Calculated density of states near the Fermi level and work function of films with (100) faces

For 10 films with (100) faces, the density of states near the Fermi level and work function were computed with LDA, using PySCF. The results are given in the table. We took the structures as relaxed with PBEsol and did not relax them again.

```
crystal       crystal structure    film  DOS within 0.2 eV of the Fermi level (states/eV per atom)  work function (eV)
IrSi(100)                  Pnma   5.5 Å                                                      0.884               4.972
Hf3Ge2(100)              P4/mbm  10.6 Å                                                      0.929               4.188
LaSbTe(100)              P4/nmm  10.9 Å                                                      0.440               4.545
Ge2SnPb(100)             Pmn2_1   6.6 Å                                                      0.389               4.972
CuAg2Sn(100)             Pmn2_1   4.6 Å                                                      0.503               4.777
W4Mo(100)                  C2/m  19.3 Å                                                      0.584               4.650
SmRuSi(100)              P4/nmm   4.2 Å                                                      2.242               3.534
RuB2(100)                  Pmmn   5.7 Å                                                      0.364               5.445
Sn(100)                I4_1/amd  17.5 Å                                                      0.519               4.387
LaIrSi3(100)               I4mm   4.3 Å                                                      0.642               4.530
```

Crystals with a larger work function mostly have a lower density of states near the Fermi level, though this is a tendency and not a strict rule. Compare IrSi(100) with LaSbTe(100). Although IrSi(100) has the larger work function (4.972 eV versus 4.545 eV), its density of states near the Fermi level of 0.884 states/eV per atom is higher than the 0.440 states/eV per atom of LaSbTe(100). Looking at the work function column, the largest value is 5.445 eV for RuB2(100) and the smallest is 3.534 eV for SmRuSi(100).